This table lists the density of states near the Fermi level, mean nearest-neighbour distance, density and net spin moment per atom of 11 crystals of space group P-4m2. We calculate all values with PBE in VASP 6.6.1.

```
crystal,DOS within 0.2 eV of the Fermi level (states/eV per atom),mean nearest-neighbour distance (Å),density (g/cm³),net moment per atom (μB)
LiNd2AgBi4,1.2,3.121,9.19,0.8
La2FeMoSn2,1.3,2.903,7.21,0.4
La2FeMoGe2,1.0,2.755,7.24,0.3
Fe2Pd3Pt3,1.0,2.754,14.26,1.1
La2FeMoSi2,1.1,2.699,6.31,0.4
Mn2Ni3Pd3,0.9,2.616,9.44,1.2
TiFeNi3Pt3,0.6,2.616,13.40,0.7
FeCoNi3Pt3,1.1,2.601,13.99,1.0
Mn2Ni3Rh3,1.3,2.578,9.85,0.8
Co4Ni3Cu,1.1,2.476,8.95,1.1
VGeSnC,0.6,2.242,5.69,0.3
```

The net spin moment per atom follows no steady trend as one element moves down its group: La2FeMoSi2 0.4 μB, La2FeMoGe2 0.3 μB, La2FeMoSn2 0.4 μB. Crystals with a larger net spin moment per atom mostly have a higher density as well. Co4Ni3Cu and TiFeNi3Pt3 run against this tendency: Co4Ni3Cu has the larger net spin moment per atom (1.1 μB against 0.7 μB), yet its density is lower (8.95 g/cm³ against 13.40 g/cm³).

Measured volumes are usually slightly smaller than those from PBE, and measured densities slightly higher.